Films with (100) faces that contain germanium: density of states near the Fermi level, surface energy and mean nearest-neighbour distance

The table below lists the density of states near the Fermi level, surface energy and mean nearest-neighbour distance of 11 films with (100) faces that contain germanium, calculated with r2SCAN in VASP.

```json
[
  {"crystal": "NiPtGe2(100)", "crystal structure": "Pmn2_1", "film": "3.6 Å", "DOS within 0.2 eV of the Fermi level (states/eV per atom)": 0.44, "surface energy (J/m²)": 1.01, "mean nearest-neighbour distance (Å)": 2.462},
  {"crystal": "PtIrGe2(100)", "crystal structure": "Pmn2_1", "film": "3.7 Å", "DOS within 0.2 eV of the Fermi level (states/eV per atom)": 0.65, "surface energy (J/m²)": 1.13, "mean nearest-neighbour distance (Å)": 2.466},
  {"crystal": "LaPd2Ge2(100)", "crystal structure": "I4/mmm", "film": "4.3 Å", "DOS within 0.2 eV of the Fermi level (states/eV per atom)": 0.68, "surface energy (J/m²)": 1.22, "mean nearest-neighbour distance (Å)": 2.559},
  {"crystal": "LaScGe(100)", "crystal structure": "I4/mmm", "film": "6.5 Å", "DOS within 0.2 eV of the Fermi level (states/eV per atom)": 1.53, "surface energy (J/m²)": 1.25, "mean nearest-neighbour distance (Å)": 2.961},
  {"crystal": "Pt2SiGe(100)", "crystal structure": "Pmn2_1", "film": "5.4 Å", "DOS within 0.2 eV of the Fermi level (states/eV per atom)": 0.45, "surface energy (J/m²)": 1.39, "mean nearest-neighbour distance (Å)": 2.408},
  {"crystal": "NbWGe4(100)", "crystal structure": "C2/m", "film": "12.5 Å", "DOS within 0.2 eV of the Fermi level (states/eV per atom)": 0.49, "surface energy (J/m²)": 1.43, "mean nearest-neighbour distance (Å)": 2.678},
  {"crystal": "TiNbSi3Ge(100)", "crystal structure": "C2", "film": "4.2 Å", "DOS within 0.2 eV of the Fermi level (states/eV per atom)": 0.46, "surface energy (J/m²)": 1.54, "mean nearest-neighbour distance (Å)": 2.562},
  {"crystal": "ZrTiSi2Ge2(100)", "crystal structure": "C2", "film": "6.6 Å", "DOS within 0.2 eV of the Fermi level (states/eV per atom)": 0.55, "surface energy (J/m²)": 1.58, "mean nearest-neighbour distance (Å)": 2.592},
  {"crystal": "TiTaSi2Ge2(100)", "crystal structure": "C2", "film": "6.4 Å", "DOS within 0.2 eV of the Fermi level (states/eV per atom)": 0.49, "surface energy (J/m²)": 1.81, "mean nearest-neighbour distance (Å)": 2.565},
  {"crystal": "NiGe(100)", "crystal structure": "Pnma", "film": "10.6 Å", "DOS within 0.2 eV of the Fermi level (states/eV per atom)": 0.42, "surface energy (J/m²)": 1.96, "mean nearest-neighbour distance (Å)": 2.339},
  {"crystal": "WGe2(100)", "crystal structure": "I4/mmm", "film": "6.6 Å", "DOS within 0.2 eV of the Fermi level (states/eV per atom)": 0.73, "surface energy (J/m²)": 2.13, "mean nearest-neighbour distance (Å)": 2.620}
]
```

Crystals with a larger mean nearest-neighbour distance mostly also have a higher density of states near the Fermi level. NbWGe4(100) goes against this trend. Its mean nearest-neighbour distance is larger than that of LaPd2Ge2(100), 2.678 Å against 2.559 Å. Yet its density of states near the Fermi level is lower, 0.49 states/eV per atom against 0.68 states/eV per atom. The density of states near the Fermi level ranges from 0.42 states/eV per atom for NiGe(100) to 1.53 states/eV per atom for LaScGe(100).